**Crystals of space group Ama2 that contain tellurium compared by lattice parameter c, lattice parameter b and mean nearest-neighbour distance**

For 6 crystals of space group Ama2 that contain tellurium, the lattice parameter c, lattice parameter b and mean nearest-neighbour distance given here were computed with PBEsol, using GPAW.

\begin{tabular}{lrrr}
\hline
crystal & c (Å) & b (Å) & mean nearest-neighbour distance (Å) \\
\hline
CdCu2SnTeSe3 & 11.64 & 8.3479 & 2.4717 \\
ZnCu2GeTe4 & 11.89 & 8.4538 & 2.5530 \\
CdCu2SiTe4 & 12.03 & 8.5402 & 2.5809 \\
Zn2AlCuTe4 & 12.06 & 8.5153 & 2.5617 \\
GaAgTe2 & 12.32 & 8.8159 & 2.6413 \\
GaInHgTe4 & 12.36 & 8.6214 & 2.6987 \\
\hline
\end{tabular}

On the whole, the lattice parameter c follows the mean nearest-neighbour distance. Where the mean nearest-neighbour distance is larger, the lattice parameter c is usually larger too. Not every pair follows it, however. For CdCu2SiTe4 the mean nearest-neighbour distance is 2.5809 Å and for Zn2AlCuTe4 it is 2.5617 Å, so CdCu2SiTe4 has the larger mean nearest-neighbour distance, but its lattice parameter c of 12.03 Å is smaller than the 12.06 Å found for Zn2AlCuTe4. The lattice parameter c ranges from 11.64 Å for CdCu2SnTeSe3 to 12.36 Å for GaInHgTe4.